Below are 10 crystals with the Heusler structure with their lattice parameter a and density, all computed with PET-OMAD-S using UPET.

| crystal | a (Å) | density (g/cm³) |
|---|---|---|
| Ba2AgSb | 8.192 | 6.09 |
| Li2AgGe | 6.139 | 5.58 |
| V2AlRe | 6.012 | 9.63 |
| GaCu2Ir | 5.883 | 12.69 |
| TiNbMo2 | 6.323 | 8.74 |
| ScGaAg2 | 6.493 | 8.02 |
| TiZnPd2 | 6.137 | 9.37 |
| MgAlAg2 | 6.434 | 6.66 |
| TiInAg2 | 6.542 | 8.98 |
| TiZnIr2 | 6.051 | 14.92 |

The density ranges from 5.58 g/cm³ for Li2AgGe to 14.92 g/cm³ for TiZnIr2. In this table, a higher density usually comes with a smaller lattice parameter a. Not every pair fits. Although the density of TiInAg2 is higher than that of Li2AgGe (8.98 g/cm³, 5.58 g/cm³), its lattice parameter a, 6.542 Å, is larger than the 6.139 Å of Li2AgGe. If the table is split, the 5 crystals that contain silver come to a mean density of 7.07 g/cm³, the rest to 11.07 g/cm³.